# Table of Fermi velocity and formation energy for crystals of space group R3m that contain nitrogen

For 7 crystals of space group R3m that contain nitrogen, the Fermi velocity and formation energy were calculated with PBE using CP2K 2026.2, and the results are given below.

| crystal | mean Fermi velocity (×10⁵ m/s) | formation energy (eV/atom) |
|---|---|---|
| HfTaCN | 7.7 | −1.2597 |
| ZrTaCN | 7.5 | −1.1991 |
| TiTaCN | 6.6 | −1.1897 |
| TaCrCN | 5.4 | −0.6203 |
| Hf2CN | 5.3 | −1.0789 |
| ZrNbSiN | 3.8 | −0.8610 |
| ZrVSiN | 3.1 | −0.8290 |

A higher formation energy is, as a rule, accompanied by a lower Fermi velocity. Compare TaCrCN and ZrNbSiN: the formation energy is −0.6203 eV/atom for TaCrCN and −0.8610 eV/atom for ZrNbSiN, while the Fermi velocity is 5.4 ×10⁵ m/s and 3.8 ×10⁵ m/s. So the crystal with the higher formation energy here has the higher Fermi velocity. The formation energy decreases steadily in the series TiTaCN −1.1897 eV/atom, ZrTaCN −1.1991 eV/atom, HfTaCN −1.2597 eV/atom.